### Table of outward shift of the neighbours, defect formation energy and maximum shift of a host atom for point defects in crystals that contain gallium

For 6 point defects in crystals that contain gallium I ran MACE-MPA-0 calculations in MACE. The table shows the resulting outward shift of the neighbours, defect formation energy and maximum shift of a host atom.

```
crystal	crystal structure	defect	mean outward shift of neighbours (Å)	defect formation energy (eV)	max. shift of a host atom (Å)
GaInAsP	R3m	As vacancy, +1.5% biaxial strain in the (0001) plane, cell of 27 atoms	-0.413	1.0	0.58
Al3GaO6	R-3	O vacancy, cell of 39 atoms	-0.034	6.4	0.68
Al2Ga2Sb3P	R3m	P-on-Ga antisite (next to 3 P and 1 Sb), cell of 32 atoms	-0.002	1.8	0.29
GaCuSeS	I2_12_12_1	Ga-on-S antisite, cell of 32 atoms	0.105	2.2	0.33
Ga3InSb3As	Amm2	Sb vacancy (next to 2 Ga and 2 In), cell of 31 atoms	-0.602	1.3	0.84
CaGa2GeTe	P6_3mc	Ge-on-Ga antisite (next to 1 Ga and 3 Te), cell of 30 atoms	0.039	0.8	0.07
```

Of all the entries, the Sb vacancy in Ga3InSb3As comes out with the largest maximum shift of a host atom (0.84 Å), while the smallest maximum shift of a host atom belongs to the Ge-on-Ga antisite in CaGa2GeTe (0.07 Å). As a rough trend, the entries with a larger maximum shift of a host atom have a smaller outward shift of the neighbours. It doesn't hold for every pair. For the O vacancy in Al3GaO6 I get a maximum shift of a host atom of 0.68 Å and an outward shift of the neighbours of -0.034 Å, for the As vacancy in GaInAsP a maximum shift of a host atom of 0.58 Å and an outward shift of the neighbours of -0.413 Å, so the O vacancy in Al3GaO6 has the larger maximum shift of a host atom but its outward shift of the neighbours is larger. These are neutral defects. Their energies are for atoms exchanged with the pure elements.